The following maximum atomic spin moment, gap between filled and empty levels and maximum atomic orbital moment of 6 point defects in crystals that contain nitrogen were calculated with VASP at the PBEsol+SOC level. Before these calculations, all structures had been relaxed with HSE06.

\begin{tabular}{lrrrrr}
\hline
crystal & crystal structure & defect & max. spin moment of an atom (μB) & gap between filled and empty levels (eV) & max. orbital moment of an atom (μB) \\
\hline
LiH3C3N3ClO3 & R3m & H vacancy, cell of 27 atoms & 0.398 & 0.755 & 0.01 \\
SiGe4SnN8 & I-4 & Ge vacancy, cell of 27 atoms & 0.520 & 0.000 & 0.00 \\
Si3Sn3N8 & C2 & Sn vacancy (site 2 of 2), cell of 27 atoms & 0.513 & 0.000 & 0.00 \\
Si3N4 & P31c & Mg-doped, cell of 28 atoms & 0.388 & 0.000 & 0.00 \\
SiN2 & Pa-3 & Rh-doped, cell of 48 atoms & 0.422 & 0.108 & 0.00 \\
PdN2O6 & – & N vacancy, sheet, cell of 35 atoms & 0.318 & 0.896 & 0.01 \\
\hline
\end{tabular}

In general, the gap between filled and empty levels is larger where the maximum atomic orbital moment is larger.